**Table of maximum atomic spin moments for crystals that contain oxygen**

We calculated the maximum atomic spin moments of 10 crystals that contain oxygen with TPSS, using Quantum ESPRESSO. The table collects the results. The geometries come from an earlier relaxation with PBE, not from the method used for the values. The mean atomic mass is not a calculated result. It follows from the formula.

```json
[
  {"crystal": "VO2 (rutile)", "mean atomic mass (u)": 27.65, "max. spin moment of an atom (μB)": 0.886},
  {"crystal": "LiMnO2 (Pmmn)", "mean atomic mass (u)": 23.47, "max. spin moment of an atom (μB)": 3.121},
  {"crystal": "MnCdO2 (Cm)", "mean atomic mass (u)": 49.84, "max. spin moment of an atom (μB)": 3.905},
  {"crystal": "MnZn2Cd3O6 (Cm)", "mean atomic mass (u)": 51.58, "max. spin moment of an atom (μB)": 3.833},
  {"crystal": "La2AlFeO6 (R-3)", "mean atomic mass (u)": 45.66, "max. spin moment of an atom (μB)": 3.839},
  {"crystal": "Ba2LiOsO6 (Fm-3m)", "mean atomic mass (u)": 56.78, "max. spin moment of an atom (μB)": 0.410},
  {"crystal": "Sc2AlFeO6 (R-3)", "mean atomic mass (u)": 26.87, "max. spin moment of an atom (μB)": 3.905},
  {"crystal": "MnCoSO (Cm)", "mean atomic mass (u)": 40.48, "max. spin moment of an atom (μB)": 3.757},
  {"crystal": "Sr2HfMnO6 (P4/mmm)", "mean atomic mass (u)": 50.47, "max. spin moment of an atom (μB)": 2.532},
  {"crystal": "CrO2 (P4_2/mnm)", "mean atomic mass (u)": 28.00, "max. spin moment of an atom (μB)": 1.821}
]
```

Mean maximum atomic spin moment: 3.430 μB for the 5 crystals that contain manganese, 2.172 μB for all others. The mean atomic mass and the maximum atomic spin moment vary here without any clear connection.